# Calculated densities of states near the Fermi level of crystals of two elements

Listed below are the calculated densities of states near the Fermi level of 13 crystals of two elements. The calculations were done with rSCAN in VASP. All structures were taken from an earlier relaxation with PBE. Unlike the other columns, the mean atomic mass does not come from the calculations but simply from the formula.

| crystal | structure | mean atomic mass (u) | DOS within 0.2 eV of the Fermi level (states/eV per atom) |
|---|---|---|---|
| SiC | rock salt | 20 | 0.121 |
| VN | rock salt | 32 | 0.830 |
| V3Si | Pm-3n | 45 | 1.445 |
| Al3Ag | P6_3/mmc | 47 | 0.435 |
| MoSi2 | I4/mmm | 51 | 0.072 |
| SnC | P3m1 | 65 | 0.087 |
| Al3Ir | P6_3/mmc | 68 | 0.209 |
| ZrCu | CsCl type | 77 | 1.394 |
| CaSn | Cmcm | 79 | 0.434 |
| HfC | NiAs type | 95 | 0.203 |
| WC | P6_3mc | 98 | 0.401 |
| InHg | R-3m | 158 | 0.426 |
| W4Mo | I4/m | 166 | 0.434 |

We find no clear connection between the mean atomic mass and the density of states near the Fermi level for these crystals. Averaged over the 4 crystals that contain carbon, the density of states near the Fermi level is 0.203 states/eV per atom. For the others, the mean is 0.631 states/eV per atom. The density of states near the Fermi level ranges from 0.072 states/eV per atom for MoSi2 to 1.445 states/eV per atom for V3Si.